## The density, band gap and volume per atom of crystals that contain oxygen

For this exercise, the density, band gap and volume per atom of 12 crystals that contain oxygen were calculated with vdW-DF3-opt1, using Quantum ESPRESSO, and collected in the table below. The column for mean atomic mass did not come from the calculations. It was worked out from the formula.

| crystal | structure | density (g/cm³) | mean atomic mass (u) | band gap (eV) | volume per atom (Å³) |
|---|---|---|---|---|---|
| PbO | P4/nmm | 9.3 | 112 | 1.23 | 19.9 |
| Ta2PdO6 | Cmmm | 8.7 | 63 | 0.00 | 11.9 |
| SrTl2O2 | R-3m | 8.6 | 106 | 1.62 | 20.4 |
| BaNbO3 | cubic perovskite | 6.8 | 56 | 0.00 | 13.6 |
| Ba2TiSnO6 | Fm-3m | 6.7 | 54 | 2.84 | 13.4 |
| SnO2 | Pbca | 6.5 | 50 | 1.11 | 12.8 |
| Cu2O | Pn-3m | 6.3 | 48 | 0.63 | 12.7 |
| ZnGaNO | Pmc2_1 | 5.9 | 41 | 1.19 | 11.7 |
| GeO2 | Pbca | 5.9 | 35 | 1.80 | 9.9 |
| Ga2O3 | C2/m | 5.9 | 37 | 2.14 | 10.6 |
| SrCu2O3 | Cmmm | 5.6 | 44 | 0.00 | 13.0 |
| KNbO3 | Amm2 | 4.6 | 36 | 1.90 | 12.9 |

The table showed a tendency for the density to be higher in crystals whose mean atomic mass was higher. For SrCu2O3 compared with GeO2, the tendency was reversed. The mean atomic mass was 44 u against 35 u, while the density was 5.6 g/cm³ against 5.9 g/cm³, so SrCu2O3 had the higher mean atomic mass and still the lower density. We found SrCu2O3 to be less dense than GeO2 even though its atoms were heavier. Its volume per atom was 13.0 Å³, compared with 9.9 Å³ for GeO2. Because density is the mean atomic mass divided by this volume, the larger volume of SrCu2O3 accounted for the result. Reading down the column, we found the highest density for PbO (9.3 g/cm³) and the lowest density for KNbO3 (4.6 g/cm³).